The table lists the refractive index, density and basal-plane lattice thermal conductivity at 300 K of 6 crystals of three elements, calculated with r2SCAN in the unnamed code.

| crystal | long-wavelength refractive index | density (g/cm³) | basal-plane lattice thermal conductivity at 300 K (W/(m K)) |
|---|---|---|---|
| ZrGeO4 (I4_1/a) | 2.13 | 6.017 | 15.2 |
| GeSnO4 (I4_1md) | 2.03 | 6.596 | 14.0 |
| LaVO4 (I4_1/amd) | 1.98 | 4.621 | 7.2 |
| KTaO3 (R-3) | 1.83 | 5.853 | 5.6 |
| AlGa4N5 (I-4m2) | 2.28 | 5.584 | 133.1 |
| CdSiP2 (I-42d) | 3.10 | 3.956 | 13.4 |

For most crystals in the table, a higher refractive index is accompanied by a higher basal-plane lattice thermal conductivity at 300 K. An exception to this tendency is CdSiP2: its refractive index is higher than that of ZrGeO4 (3.10 against 2.13), yet its basal-plane lattice thermal conductivity at 300 K is lower (13.4 W/(m K) against 15.2 W/(m K)).